## Transverse speed of sound, elastic constant C12 and formation energy of crystals that contain cadmium

Below, 10 crystals that contain cadmium are listed together with their transverse speed of sound, elastic constant C12 and formation energy. All values were computed in SevenNet with SevenNet-l3i5.

| crystal | structure | transverse speed of sound (km/s) | C12 (GPa) | formation energy (eV/atom) |
|---|---|---|---|---|
| Sc4ZnCdO8 | F-43m | 3.558 | 112.1 | -2.8650 |
| Y2CdSiO6 | R-3 | 2.913 | 128.6 | -2.6937 |
| CdTe | wurtzite | 1.434 | 31.2 | -0.4701 |
| Cd2SiSnP4 | I-4 | 2.353 | 47.3 | -0.1815 |
| MgCd5Se3S3 | P3m1 | 1.828 | 41.1 | -0.7425 |
| ZnIn4CdO8 | F-43m | 2.763 | 112.3 | -1.4834 |
| BeCd2Se2S | I-4m2 | 1.991 | 28.1 | -0.6545 |
| Cd6TeS5 | P3m1 | 1.747 | 42.1 | -0.5946 |
| Sc3AlCd2O8 | R-3m | 3.391 | 116.2 | -2.7135 |
| Cs2CdF4 | I4/mmm | 1.679 | 16.3 | -2.5720 |

With -0.1815 eV/atom, Cd2SiSnP4 has the highest formation energy of all entries, whereas the formation energy of Sc4ZnCdO8, -2.8650 eV/atom, is the lowest. A higher transverse speed of sound is, for most entries, accompanied by a lower formation energy. One exception concerns Cd2SiSnP4 and Cs2CdF4. The transverse speed of sound is higher for Cd2SiSnP4 (2.353 km/s) than for Cs2CdF4 (1.679 km/s), whereas the formation energy is higher for Cd2SiSnP4 (-0.1815 eV/atom) than for Cs2CdF4 (-2.5720 eV/atom).